## Summary of computed ionisation energy and band gap for sheets that contain selenium

Calculations with rev-vdW-DF2, carried out in CP2K, gave the ionisation energy and band gap of 14 sheets that contain selenium shown in the table.

| crystal | form | ionisation energy (eV) | band gap (eV) |
|---|---|---|---|
| ZrHf3SeS7 | single layer | 6.465 | 1.0 |
| PtSnSe2S2 | 2 layers | 5.984 | 0.8 |
| ZrSeS | 3 layers | 5.953 | 0.5 |
| CdPSe3 | 2 layers | 5.913 | 1.1 |
| Bi2TeSe2 | 3 layers | 5.893 | 0.5 |
| PbBi2Se4 | 2 layers | 5.889 | 0.5 |
| GaSe | single layer | 5.881 | 1.9 |
| PtSn3Se8 | 2 layers | 5.839 | 0.8 |
| InSe | turned 180°, Se over a hollow | 5.831 | 0.8 |
| Pt3Se4S2 | single layer | 5.797 | 1.4 |
| ZrHfSe4 | 2 layers | 5.769 | 0.4 |
| W2SeS3 | single layer | 5.524 | 1.9 |
| NbReSe4 | single layer | 5.382 | 1.2 |
| Sn2TeSe | single layer | 4.212 | 0.6 |

A comparison of the band gap with the ionisation energy revealed no systematic connection for these crystals.